Sheets that contain selenium: mean nearest-neighbour distance, layer spacing and interlayer binding energy

The table below lists the mean nearest-neighbour distance, layer spacing and interlayer binding energy of 11 sheets that contain selenium, as calculated with MACE-MPA-0+D3(BJ) in MACE 0.3.16.

<table>
<tr><th>crystal</th><th>form</th><th>mean nearest-neighbour distance (Å)</th><th>layer spacing (Å)</th><th>binding energy of the two layers (J/m²)</th></tr>
<tr><td>Bi2Te2Se</td><td>turned 180°, Te over Te</td><td>3.0523</td><td>11.029</td><td>0.26</td></tr>
<tr><td>BiSbTe2Se</td><td>turned 180°, Te over Sb</td><td>3.0102</td><td>10.096</td><td>0.42</td></tr>
<tr><td>BiSbTeSe2</td><td>parallel, Se over Te</td><td>2.9075</td><td>9.643</td><td>0.38</td></tr>
<tr><td>InSe</td><td>parallel, Se over Se</td><td>2.6646</td><td>9.392</td><td>0.16</td></tr>
<tr><td>GaInTeSe</td><td>parallel, Se over Te</td><td>2.6396</td><td>9.038</td><td>0.21</td></tr>
<tr><td>GaInSeS</td><td>parallel, Se over S</td><td>2.5246</td><td>8.625</td><td>0.20</td></tr>
<tr><td>Ga2SeS</td><td>parallel, S over Ga</td><td>2.4090</td><td>7.974</td><td>0.28</td></tr>
<tr><td>GaSe</td><td>turned 180°, Se over a hollow</td><td>2.4565</td><td>7.903</td><td>0.32</td></tr>
<tr><td>MoSe2</td><td>parallel, Se over Se</td><td>2.5333</td><td>6.955</td><td>0.31</td></tr>
<tr><td>WSeS</td><td>parallel, S over Se</td><td>2.4520</td><td>6.784</td><td>0.35</td></tr>
<tr><td>SnSe2</td><td>turned 180°, Se over Se</td><td>2.7195</td><td>6.704</td><td>0.23</td></tr>
</table>

At the extremes of the table are Bi2Te2Se, whose layer spacing of 11.029 Å is the largest layer spacing listed, and SnSe2, whose layer spacing of 6.704 Å is the smallest layer spacing. As a rule, though with some exceptions, the crystals with a larger mean nearest-neighbour distance are also those with a larger layer spacing. SnSe2 departs from this tendency. Its mean nearest-neighbour distance is larger than that of GaInSeS (2.7195 Å against 2.5246 Å), yet its layer spacing is smaller (6.704 Å against 8.625 Å). Separating out the 3 crystals that contain bismuth gives a mean layer spacing of 10.256 Å for this group and 7.922 Å for the others.